Below you will find 15 crystals of space group P-3m1, together with their densities of states near the Fermi level. These numbers were calculated using VASP 6.6.1 and r2SCAN. A separate method, PBEsol, was used to relax the crystal structures before these calculations were run. Unlike the other columns, the mean atomic mass is simply worked out from the formula of each crystal.

| crystal | DOS within 0.2 eV of the Fermi level (states/eV per atom) | mean atomic mass (u) |
|---|---|---|
| Ba2ZrTiTe6 | 0.41 | 117.94 |
| Al3Ni2 | 0.24 | 39.67 |
| ZrTaAlC | 0.31 | 77.79 |
| TiCdAg2O4 | 0.87 | 55.00 |
| In3Ni2 | 0.31 | 92.37 |
| ZrTa2Ge3 | 0.47 | 111.84 |
| SrZn2Sb2 | 0.02 | 92.38 |
| Zr3CN2 | 0.29 | 52.28 |
| Co2PtSi6 | 0.23 | 53.50 |
| Al3CoNi2 | 0.64 | 42.88 |
| Cu3Bi2 | 0.34 | 121.72 |
| HfTa2N3 | 0.35 | 97.07 |
| Pb3SO2 | 0.01 | 114.28 |
| Hf4In2CN | 0.34 | 121.20 |
| Ga3Ni2 | 0.26 | 65.31 |

In this table, the mean atomic mass and the density of states near the Fermi level show no clear relation to each other.